The table below lists the density, lattice parameter c, mean nearest-neighbour distance and lattice parameter b of 6 crystals of space group I2_12_12_1, as calculated with SevenNet-l3i5+D3(BJ) in SevenNet.

| crystal | density (g/cm³) | c (Å) | mean nearest-neighbour distance (Å) | b (Å) |
|---|---|---|---|---|
| GaCuTeSe | 5.81 | 11.566 | 2.4621 | 5.7945 |
| LaHfNO2 | 8.74 | 8.069 | 2.1718 | 5.8510 |
| GaAgSeS | 5.23 | 10.634 | 2.3910 | 5.9659 |
| GaAuTeSe | 7.14 | 11.743 | 2.5599 | 6.2024 |
| LiGaSeS | 3.72 | 10.569 | 2.3486 | 5.7110 |
| GaAgTeSe | 5.82 | 11.553 | 2.5483 | 6.2548 |

The lattice parameters b range from 5.7110 Å for LiGaSeS to 6.2548 Å for GaAgTeSe. In general, the lattice parameter b is larger where the mean nearest-neighbour distance is larger. Compare GaCuTeSe and LaHfNO2: the mean nearest-neighbour distance is larger for GaCuTeSe (2.4621 Å against 2.1718 Å), whereas the lattice parameter b of GaCuTeSe is smaller (5.7945 Å against 5.8510 Å). This does not follow the tendency. Averaged over the 3 crystals that contain tellurium, the lattice parameter b is 6.0839 Å. For the remaining crystals the mean is 5.8426 Å. No steady trend of the lattice parameter b is observed on going down the group in GaCuTeSe 5.7945 Å, GaAgTeSe 6.2548 Å, GaAuTeSe 6.2024 Å.

No statement on the synthesis of these crystals is implied by the calculations, and a number of them are hypothetical.